## Calculated lattice parameter a and density for crystals of the NiAs type that contain sulfur

Each of the 11 crystals of the NiAs type that contain sulfur in the table was calculated with PET-OMat-S in UPET, and the columns give the lattice parameter a and density that came out.

```
crystal,a (Å),density (g/cm³)
NaS,3.39,2.234
MgS,3.66,2.605
ScS,3.63,3.514
BaS,4.47,4.154
TiS,3.23,4.491
VS,3.18,5.164
InS,3.91,5.193
CuS,3.57,5.402
ZrS,3.36,5.783
CoS,3.34,6.024
PtS,3.75,11.166
```

The largest lattice parameter a belongs to BaS (4.47 Å), the smallest lattice parameter a to VS (3.18 Å). Knowing the density of a crystal in this table tells you little about its lattice parameter a. For VS the density is 5.164 g/cm³, for InS it is 5.193 g/cm³, almost the same. Their lattice parameter a, on the other hand, is 3.18 Å and 3.91 Å.